Calculated band gap and volume per atom of crystals that contain bromine

The table below lists the band gap and volume per atom of 14 crystals that contain bromine, which I calculated with PBEsol in VASP 6.6.1. The mean atomic mass is taken from the formula, so it is not a calculated result like the rest of the table.

| crystal | structure | band gap (eV) | mean atomic mass (u) | volume per atom (Å³) |
|---|---|---|---|---|
| Cs2SnPbI4Br2 | Pmmm | 0.492 | 125.9 | 44.867 |
| RbPbBr3 | cubic perovskite | 1.427 | 106.5 | 40.271 |
| Ca2SbBr | P-6m2 | 1.212 | 70.5 | 36.617 |
| Rb6IBr5 | C2/m | 3.748 | 86.6 | 35.230 |
| Cs2MgCdBr6 | P-3m1 | 3.238 | 88.2 | 32.835 |
| Rb4BrF3 | Pm-3m | 4.766 | 59.8 | 28.480 |
| CsScBrCl2 | P4/mmm | 0.000 | 65.7 | 27.641 |
| NaYBr2Cl2 | R3m | 3.777 | 57.1 | 27.132 |
| CaBrCl | half-Heusler | 4.200 | 51.8 | 26.751 |
| LaYBr3Cl3 | P-6 | 3.444 | 71.7 | 26.277 |
| Li4I3Br | Pm-3m | 4.080 | 61.0 | 24.397 |
| Na2BrN | P-6m2 | 0.000 | 35.0 | 20.654 |
| La2C2BrN4Cl | Pm | 3.273 | 47.3 | 15.992 |
| Fe2PBr | R-3m | 0.000 | 55.6 | 14.427 |

- If we sort the table by volume per atom, Fe2PBr comes at one end with 14.427 Å³ and Cs2SnPbI4Br2 at the other with 44.867 Å³.
- If I compare two crystals from the table, the one with the larger volume per atom more often than not has the higher mean atomic mass.
- Compare Rb4BrF3 and LaYBr3Cl3. The volume per atom is 28.480 Å³ for Rb4BrF3 and 26.277 Å³ for LaYBr3Cl3, the mean atomic mass 59.8 u and 71.7 u. Here the crystal with the larger volume per atom has the lower mean atomic mass, contrary to the trend.
- Of the crystals in the table, 3 contain caesium. Their mean volume per atom is 35.114 Å³, against 26.930 Å³ for the remaining ones.

Band gaps calculated with PBEsol are usually smaller than measured ones.